I ran LDA calculations in Quantum ESPRESSO on 14 crystals of space group I-42d, and the table below collects their density, lattice parameter a and formation energy. The column for mean atomic mass is derived from each formula, not computed.

```
crystal  mean atomic mass (u)  density (g/cm³)  a (Å)  formation energy (eV/atom)
AgInTe2                 119.5              6.2   6.37                       -0.19
AlAgTe2                  97.5              5.6   6.22                       -0.28
In2AsP                   83.9              5.4   5.93                       -0.21
MgSiAs2                  50.6              3.7   5.87                       -0.30
AlAuSe2                  95.5              6.8   5.77                       -0.43
AlAgS2                   49.7              4.1   5.55                       -0.84
Al2AsP                   40.0              3.1   5.53                       -0.53
Ga2AsP                   61.3              4.9   5.50                       -0.36
CaGeN2                   35.2              4.6   5.38                       -0.99
AgBS2                    45.7              5.0   5.32                       -0.36
LiBS2                    20.5              2.4   5.29                       -0.95
CuGeP2                   49.5              4.6   5.24                       -0.07
CuBS2                    34.6              4.3   4.89                       -0.52
AlAgO2                   41.7              5.7   4.86                       -2.10
```

Of all entries, CuGeP2 shows the highest formation energy, -0.07 eV/atom. At the other end is AlAgO2, with -2.10 eV/atom. I see a tendency for a higher formation energy to go with a higher mean atomic mass. It is not without exceptions. CuGeP2 and AlAuSe2 do not fit the tendency. With -0.07 eV/atom against -0.43 eV/atom, CuGeP2 has the higher formation energy, while its mean atomic mass of 49.5 u is lower than the 95.5 u of AlAuSe2. I find another exception in CuBS2 and AlAgO2: CuBS2 has the higher formation energy of the two (-0.52 eV/atom versus -2.10 eV/atom) and still shows a lower mean atomic mass (34.6 u versus 41.7 u).